### Density of states near the Fermi level and change in volume per atom across point defects in crystals that contain osmium

Here we have 13 point defects in crystals that contain osmium, and for each one the table lists the density of states near the Fermi level and change in volume per atom, which we calculated with r2SCAN in VASP 6.6.1.

```json
[
  {"crystal": "Al13Os4", "crystal structure": "C2/m", "defect": "3.85% Ga", "DOS within 0.4 eV of the Fermi level (states/eV per atom)": 0.23, "change in volume (%)": 0.05},
  {"crystal": "OsB2", "crystal structure": "Pmmn", "defect": "12.5% C", "DOS within 0.4 eV of the Fermi level (states/eV per atom)": 0.24, "change in volume (%)": -0.67},
  {"crystal": "ThOsSi3", "crystal structure": "I4mm", "defect": "16.7% Ge", "DOS within 0.4 eV of the Fermi level (states/eV per atom)": 0.34, "change in volume (%)": 1.58},
  {"crystal": "ZrOsP", "crystal structure": "P-62m", "defect": "16.7% Ta", "DOS within 0.4 eV of the Fermi level (states/eV per atom)": 0.40, "change in volume (%)": -1.26},
  {"crystal": "ThOs2B2", "crystal structure": "Fddd", "defect": "25% Ir", "DOS within 0.4 eV of the Fermi level (states/eV per atom)": 0.41, "change in volume (%)": -0.06},
  {"crystal": "LiOsO3", "crystal structure": "R-3c", "defect": "Re-doped, cell of 40 atoms", "DOS within 0.4 eV of the Fermi level (states/eV per atom)": 0.53, "change in volume (%)": -0.41},
  {"crystal": "Ba2LiOsO6", "crystal structure": "Fm-3m", "defect": "16.7% S", "DOS within 0.4 eV of the Fermi level (states/eV per atom)": 0.55, "change in volume (%)": 14.08},
  {"crystal": "CsOs2O6", "crystal structure": "Fd-3m", "defect": "Ba-doped, cell of 36 atoms", "DOS within 0.4 eV of the Fermi level (states/eV per atom)": 0.55, "change in volume (%)": -1.15},
  {"crystal": "LuOs3B2", "crystal structure": "P6/mmm", "defect": "Al-doped, cell of 36 atoms", "DOS within 0.4 eV of the Fermi level (states/eV per atom)": 0.56, "change in volume (%)": 2.43},
  {"crystal": "ScOs2", "crystal structure": "P6_3/mmc", "defect": "25% Zr", "DOS within 0.4 eV of the Fermi level (states/eV per atom)": 0.86, "change in volume (%)": 0.32},
  {"crystal": "LuOs2", "crystal structure": "P6_3/mmc", "defect": "25% Ta", "DOS within 0.4 eV of the Fermi level (states/eV per atom)": 0.86, "change in volume (%)": -2.33},
  {"crystal": "YOs2", "crystal structure": "P6_3/mmc", "defect": "25% Hf", "DOS within 0.4 eV of the Fermi level (states/eV per atom)": 0.87, "change in volume (%)": -2.03},
  {"crystal": "OsMo3", "crystal structure": "Pm-3n", "defect": "Ag-doped, cell of 32 atoms", "DOS within 0.4 eV of the Fermi level (states/eV per atom)": 0.93, "change in volume (%)": 0.45}
]
```

The density of states near the Fermi level spans from 0.23 states/eV per atom for Al13Os4 with 3.85% Ga up to 0.93 states/eV per atom for Ag-doped OsMo3. If you try to match change in volume per atom against density of states near the Fermi level, nothing systematic comes out here.